For 9 crystals that contain tin, we calculated formation energy and mean nearest-neighbour distance with MACE-MPA-0, using MACE 0.3.16. The results are given in the following table. Note on the table: the mean atomic mass follows from the formula and is not an output of the calculations.

| crystal | structure | formation energy (eV/atom) | mean nearest-neighbour distance (Å) | mean atomic mass (u) |
|---|---|---|---|---|
| Hf2GeSnO8 | P-4m2 | -2.53 | 1.86 | 56 |
| LaNbSn2O6 | P4/mmm | -1.93 | 2.25 | 57 |
| Sn2O | I4_1/amd | -0.60 | 2.37 | 84 |
| Ni3Au2Sn2 | Cm | -0.09 | 2.57 | 115 |
| Fe3Co2NiSn6 | Cmmm | -0.08 | 2.63 | 88 |
| Ge3SnS4 | Pmmm | -0.24 | 2.74 | 58 |
| Ag2Sn | antifluorite | 0.12 | 2.85 | 111 |
| Sn3SeS2 | Immm | -0.41 | 2.94 | 83 |
| ZrAg5Sn2 | Pmm2 | -0.06 | 2.96 | 108 |

When the crystals are compared pairwise, the one with the higher mean atomic mass mostly has the higher formation energy too. An exception is found in Sn2O and Ge3SnS4. The mean atomic mass is 84 u for Sn2O and 58 u for Ge3SnS4, so Sn2O has the higher mean atomic mass, while its formation energy, -0.60 eV/atom, is lower than that of Ge3SnS4, -0.24 eV/atom. The comparison of Ni3Au2Sn2 with ZrAg5Sn2 also runs against the tendency. Although the mean atomic mass of Ni3Au2Sn2 is higher (115 u against 108 u), its formation energy of -0.09 eV/atom is lower than the -0.06 eV/atom found for ZrAg5Sn2. If the table is split into the 3 crystals that contain oxygen and the remainder, the mean formation energy is -1.69 eV/atom in the first group and -0.13 eV/atom in the second.